Computed volume per atom, band gap and density for crystals that contain arsenic

We calculated the volume per atom, band gap and density of 14 crystals that contain arsenic. The calculations used MS2 and were run in VASP.

| crystal | structure | volume per atom (Å³) | band gap (eV) | density (g/cm³) |
|---|---|---|---|---|
| B6As | R-3m | 9.16 | 2.865 | 3.6 |
| Ca2AsBr | P3m1 | 31.93 | 2.191 | 3.1 |
| Al3GaAs2P2 | Pm | 21.56 | 1.777 | 3.5 |
| Ga2AsP | R3m | 21.21 | 1.501 | 4.8 |
| GaAlAs2 | P-4m2 | 22.71 | 1.451 | 4.5 |
| GaInAs2 | P-4m2 | 25.39 | 0.229 | 5.5 |
| In4As3P | P-43m | 27.63 | 0.223 | 5.4 |
| TiAs | NiAs type | 17.33 | 0.000 | 5.9 |
| In7BAs8 | Pmm2 | 26.22 | 0.000 | 5.6 |
| Tl4As3 | R-3m | 25.27 | 0.000 | 9.8 |
| InAs | zinc blende | 28.37 | 0.000 | 5.6 |
| GaInSbAs | Pmm2 | 28.29 | 0.000 | 5.6 |
| AlSb2As3 | I-4m2 | 27.71 | 0.000 | 4.9 |
| In2SbAs | R3m | 31.42 | 0.000 | 5.6 |

As a tendency, the density is lower in crystals whose band gap is larger. Compare GaInAs2 with AlSb2As3. The band gap is 0.229 eV for GaInAs2 and 0.000 eV for AlSb2As3. The density is 5.5 g/cm³ for GaInAs2 and 4.9 g/cm³ for AlSb2As3, so it is higher for the crystal with the larger band gap. At the top of the range in density is Tl4As3, with 9.8 g/cm³. At the bottom is Ca2AsBr, with 3.1 g/cm³.